Crystals that contain aluminium: computed minimum direct gap and formation energy

For 13 crystals that contain aluminium, the minimum direct gap and formation energy were obtained from PBEsol calculations carried out in GPAW 26.7.0, and the results are compiled below. Mean atomic masses were obtained from the formulae rather than from the calculations.

| crystal | minimum direct gap (eV) | formation energy (eV/atom) | mean atomic mass (u) |
|---|---|---|---|
| La2ScAlO6 (I4/m) | 3.462 | -3.4701 | 44.6 |
| Al3InO6 (R3) | 3.732 | -2.6614 | 29.2 |
| Al2GeO4 (spinel) | 2.341 | -2.3076 | 27.2 |
| LiAlCl4 (P-42c) | 5.704 | -1.6905 | 29.3 |
| Al7InN8 (P4/mmm) | 3.598 | -1.0560 | 26.0 |
| Al2Se3 (P6_1) | 2.411 | -0.8087 | 58.2 |
| ScAlAsP (Pmm2) | 1.251 | -0.6176 | 44.5 |
| Al5GaAs6 (Pm) | 1.371 | -0.4091 | 54.5 |
| Al5SbAs4 (Imm2) | 0.846 | -0.3556 | 55.6 |
| Al2CuAgTe4 (I-4) | 1.058 | -0.2919 | 92.0 |
| Al3In3SbAs3P2 (P31m) | 0.736 | -0.2780 | 69.5 |
| Al2In3SbP4 (Cm) | 0.382 | -0.2771 | 64.4 |
| Al5InSb4As2 (P3m1) | 0.335 | -0.1779 | 73.9 |

- A broad inverse correlation between minimum direct gap and formation energy is observed, with a larger minimum direct gap mostly going together with a lower formation energy.
- One counterexample is found in LiAlCl4, whose minimum direct gap is larger than that of La2ScAlO6 (5.704 eV against 3.462 eV) while its formation energy is higher (-1.6905 eV/atom against -3.4701 eV/atom).
- The trend is also broken by Al7InN8 and Al2GeO4, since the minimum direct gap of Al7InN8 (3.598 eV) is larger than that of Al2GeO4 (2.341 eV), while the formation energy of Al7InN8 (-1.0560 eV/atom) is higher than that of Al2GeO4 (-2.3076 eV/atom).